### Longitudinal speed of sound, formation energy and Poisson's ratio in a set of crystals of space group Pm

Here we have calculated the longitudinal speed of sound, formation energy and Poisson's ratio for 10 crystals of space group Pm, using SevenNet-0 as the method and SevenNet as the program, and collected the results in a table.

```
crystal        longitudinal speed of sound (km/s)  formation energy (eV/atom)  Poisson's ratio
La2LuAlO6                                     5.1                      -3.376            0.327
MgCuO2                                        5.5                      -1.491            0.425
Al5CoCuPt2Ir                                  4.1                      -0.779            0.449
Ti2TaPd3Si2Ge                                 5.0                      -0.744            0.388
Ni2PdIrGe4                                    4.2                      -0.376            0.410
Be7HgTe8                                      3.7                      -0.345            0.361
VNiSiGe                                       6.0                      -0.336            0.367
Ga3In3SbAs5                                   3.7                      -0.242            0.316
Ag2PdSn                                       3.1                      -0.206            0.415
In4Sb2AsP                                     3.2                      -0.141            0.359
```

There is a clear inverse trend between the formation energy and the longitudinal speed of sound. On the whole, the crystals with a higher formation energy show a lower longitudinal speed of sound. We should not expect the rule to hold for every pair. For VNiSiGe and Al5CoCuPt2Ir, the formation energy values are -0.336 eV/atom and -0.779 eV/atom, so VNiSiGe has the higher one, but the longitudinal speed of sound values are 6.0 km/s and 4.1 km/s, and the longitudinal speed of sound of VNiSiGe is higher.